For 11 crystals with the spinel structure, the net spin moments per atom given here come from PBE calculations run in CP2K 2026.2. The geometries were relaxed with PBEsol prior to these calculations. Values of mean atomic mass come from the chemical formula rather than from the calculations.

```
crystal   mean atomic mass (u)  net moment per atom (μB)
MnRh2O4                   46.4                     0.000
Cr2FeO4                   32.0                     0.000
Cr2CoO4                   32.4                     0.429
Ga2FeO4                   37.0                     0.575
MgCr2O4                   27.5                     0.857
CrRh2O4                   46.0                     0.000
ZnCr2Se4                  69.3                     0.856
GaFe2O4                   35.1                     1.286
GeFe2O4                   35.5                     1.143
GeNi2O4                   36.3                     0.571
Mn2ZnSe4                  70.2                     1.115
```

The table gives no sign of a systematic relation between mean atomic mass and net spin moment per atom.